Formation energy and band gap of crystals that contain oxygen from calculation

Below are the calculated formation energy and band gap of 6 crystals that contain oxygen. All values come from r2SCAN+rVV10 calculations in VASP.

| crystal | structure | formation energy (eV/atom) | band gap (eV) |
|---|---|---|---|
| Mn3MoO6 | R-3 | -2.11 | 0.27 |
| Ce2ZrO6 | P-3m1 | -3.80 | 2.06 |
| CO2 | Pa-3 | -1.36 | 7.44 |
| BaTiO3 | P4mm | -3.53 | 2.23 |
| MgZnSn2O4 | P4mm | -1.70 | 1.53 |
| ZnSn3O4 | Amm2 | -1.39 | 0.87 |

In this table, the band gap and the formation energy show no clear relation.